Crystals of space group C2: band gap, refractive index, static permittivity and formation energy

The values in this table are calculated band gap, refractive index, static permittivity and formation energy for 7 crystals of space group C2, obtained with PBEsol as implemented in the unnamed plane-wave code.

| crystal | band gap (eV) | long-wavelength refractive index | static relative permittivity | formation energy (eV/atom) |
|---|---|---|---|---|
| MgGa2Te2Se2 | 1.46 | 2.86 | 11.09 | -0.590 |
| InPSe2S2 | 1.62 | 2.64 | 10.74 | -0.314 |
| Mg2Cd2Te3Se | 1.37 | 2.60 | 9.48 | -0.667 |
| Mg3ZnTe2Se2 | 1.95 | 2.43 | 8.55 | -0.879 |
| Y2ScCuAg2O6 | 2.34 | 2.33 | 12.28 | -2.322 |
| NaLi3Nb4O12 | 3.99 | 2.04 | 18.72 | -2.578 |
| Ti2SiGeO8 | 4.09 | 1.64 | 5.24 | -2.632 |

Where the formation energy is higher, the refractive index is mostly higher too. InPSe2S2 departs from this pattern relative to MgGa2Te2Se2. Its formation energy is higher, -0.314 eV/atom against -0.590 eV/atom, while its refractive index is lower, 2.64 against 2.86.